For this report, 9 films that contain lead were studied. Their electron affinity, band gap and ionisation energy, as calculated with PBE in GPAW 26.7.0, are shown in the table.

```
crystal,crystal structure,film,electron affinity (eV),band gap (eV),ionisation energy (eV)
Ba2PbO4(001),I4/mmm,6.7 Å,2.3,1.466,3.7
Pb3SeS2(110),I4/mmm,6.1 Å,3.1,1.377,4.4
CdPbSeS(11-20),R3m,6.2 Å,3.2,2.033,5.2
SnPb2S3(010),P2_1/m,4.2 Å,3.2,1.585,4.8
PbSe(110),rock salt,13.1 Å,3.6,0.933,4.5
SnPb2SeS2(010),Cm,6.4 Å,3.7,0.685,4.3
SnPb2TeS2(11-20),P3m1,6.5 Å,3.9,0.534,4.4
SnPb3Te3Se(110),P4/mmm,16.1 Å,4.0,0.170,4.2
PbSnS2(10-10),R-3m,7.3 Å,4.2,0.812,5.0
```

Crystals with a larger electron affinity mostly have a smaller band gap, although this is a tendency and not a strict rule. CdPbSeS(11-20) and Ba2PbO4(001) go against this tendency. CdPbSeS(11-20) has the larger electron affinity of the two (3.2 eV against 2.3 eV), but its band gap (2.033 eV) is larger than that of Ba2PbO4(001) (1.466 eV). The largest band gap is found for CdPbSeS(11-20) and the smallest for SnPb3Te3Se(110), with values of 2.033 eV and 0.170 eV.